Calculations with PBE in VASP gave the formation energies listed here. The table holds 10 crystals that contain tellurium. Unlike the other columns, the mean atomic mass is not computed. The formula gives it.

```
crystal	structure	formation energy (eV/atom)	mean atomic mass (u)
AlAuTeS	R3m	-0.353	96
Nb3Te4	P6_3/m	-0.468	113
Mg6HgTe7	R3m	-0.771	89
Sc3Ge2SbTe4Se4	C222	-0.734	88
Mg2ZnCdTe4	Cm	-0.654	92
CdSn4Te4Se	I4mm	-0.302	118
In8Te6SeS	Cmm2	-0.314	112
AgSbTe2	R3m	-0.001	121
ZnPb2Te3	I4/mmm	-0.269	144
Pt2TeSe2S	Cm	-0.355	118
```

Sort the crystals by formation energy. The mean atomic mass then mostly rises along the list. So a higher formation energy tends to go with a higher mean atomic mass. AlAuTeS and Nb3Te4 are one exception. The formation energy of AlAuTeS is higher (−0.353 eV/atom against −0.468 eV/atom). But its mean atomic mass is lower (96 u against 113 u). The formation energy ranges from −0.771 eV/atom for Mg6HgTe7 to −0.001 eV/atom for AgSbTe2.